SevenNet-l3i5+D3(BJ) calculations in SevenNet 0.13.0 gave the change in volume per atom and distance to the site's neighbours listed here for 13 point defects in crystals that contain tantalum.

\begin{tabular}{lrrrr}
\hline
crystal & crystal structure & defect & change in volume (\%) & mean distance to neighbours (Å) \\
\hline
LiTaO3 & R3c & Hf-doped, cell of 40 atoms & 2.63 & 2.12 \\
GdTaO4 & C2/c & 12.5\% F & 2.12 & 2.19 \\
TaAlFe2 & Heusler & Mn-doped, cell of 32 atoms & -0.04 & 2.54 \\
TaInSe2S2 & Pm & Sn-doped, cell of 24 atoms & 0.73 & 2.64 \\
TaAs & I4\_1md & Ti-doped, cell of 36 atoms & -0.13 & 2.59 \\
Li2TaNbO6 & R3 & Zn-doped, cell of 40 atoms & 1.20 & 2.18 \\
Ba2ScTaO6 & Amm2 & 16.7\% P & 15.43 & 2.38 \\
Lu2TaNbO8 & P2 & P-doped, cell of 24 atoms & 11.68 & 2.37 \\
LaYTa2O8 & P2 & W-doped, cell of 24 atoms & 0.24 & 2.04 \\
ScTaSiGeO8 & I-4m2 & Zr-doped, cell of 48 atoms & 1.60 & 2.22 \\
TaNbO5 & Amm2 & Ru-doped, +2.4\% biaxial strain in the (001) plane, cell of 28 atoms & -0.57 & 1.97 \\
Ta3N5 & Cmcm & Sn-doped, cell of 48 atoms & 0.69 & 2.17 \\
YTaO4 & P2/c & 6.25\% N & 0.44 & 1.88 \\
\hline
\end{tabular}

Sn-doped TaInSe2S2 tops the table in distance to the site's neighbours with 2.64 Å, while YTaO4 with 6.25% N is at the bottom with 1.88 Å. The distance to the site's neighbours says little about the change in volume per atom in this set of crystals. Of the crystals, 9 contain oxygen. Their mean distance to the site's neighbours is 2.15 Å, against 2.48 Å for the others.